Films that contain zinc: surface energy and ionisation energy

Using VASP, the surface energy and ionisation energy were calculated at the PBEsol level for 10 films that contain zinc, and the values are summarised in the following table.

| crystal | crystal structure | film | surface energy (J/m²) | ionisation energy (eV) |
|---|---|---|---|---|
| ZnSnN2(11-20) | P3m1 | 6.8 Å | 1.28 | 5.273 |
| Mg2Zn2HgSe5(100) | I-4m2 | 8.3 Å | 0.38 | 5.552 |
| Zn2TeSe(11-20) | P3m1 | 6.2 Å | 0.31 | 5.653 |
| ZnSe(10-10) | P6_3mc | 3.4 Å | 0.33 | 5.773 |
| ZnBe3Se2S2(11-20) | R3m | 7.2 Å | 0.43 | 5.958 |
| Zn5Se2S3(100) | C2 | 4.3 Å | 0.71 | 6.128 |
| Zn2GaPN4(100) | I-4 | 8.9 Å | 2.81 | 6.202 |
| BaZnF4(010) | Cmc2_1 | 14.6 Å | 0.30 | 7.244 |
| ZnCl2(010) | Pna2_1 | 15.6 Å | 0.27 | 7.535 |
| Zn2SiO4(110) | I-42d | 12.4 Å | 1.00 | 7.733 |

No clear relationship between the ionisation energy and the surface energy is apparent in this table. With ionisation energies of 6.128 eV and 6.202 eV, Zn5Se2S3(100) and Zn2GaPN4(100) are nearly matched, but the surface energy of Zn5Se2S3(100) is 0.71 J/m² and that of Zn2GaPN4(100) is 2.81 J/m².